For 13 crystals of space group Pmm2 that contain selenium we have calculated the band gap and volume per atom with r2SCAN, and the runs were done in VASP. The results are tabulated below. Mean atomic masses are worked out from the formulae alone and are not part of the computed results.

```
crystal     mean atomic mass (u)  band gap (eV)  volume per atom (Å³)
Hg8Te7Se                     161          0.000                34.821
Hg8Te6SeS                    155          0.000                33.534
HgPbSeS                      130          0.527                32.564
CdPbSeS                      108          1.155                32.111
Hg4Te2SeS                    146          0.000                31.631
HgSnTeSe                     131          0.000                29.149
ZnPbSeS                       96          0.677                28.247
Zr3TiSe8                      79          0.639                27.567
ZnHg3Se2S2                   111          0.000                25.992
Na4Mg2SeS3                    32          3.196                25.319
Cu3SbSe4                      79          0.000                22.859
KGaSeO                        51          0.000                22.323
BeCdSeS                       58          2.034                20.904
```

Where the volume per atom is larger, the mean atomic mass is mostly higher as well, though not in every case. HgPbSeS goes against this: its volume per atom is larger than that of Hg4Te2SeS (32.564 Å³ against 31.631 Å³), yet its mean atomic mass is lower (130 u against 146 u).

A further case: CdPbSeS has a larger volume per atom than HgSnTeSe (32.111 Å³ as opposed to 29.149 Å³), and yet the mean atomic mass of CdPbSeS, 108 u, is lower than that of HgSnTeSe, 131 u. Splitting the table, the 4 crystals that contain tellurium average 32.284 Å³ in volume per atom, and the rest average 26.432 Å³. The volume per atom climbs steadily down the group in ZnPbSeS 28.247 Å³, CdPbSeS 32.111 Å³, HgPbSeS 32.564 Å³, the rest of the formula staying the same.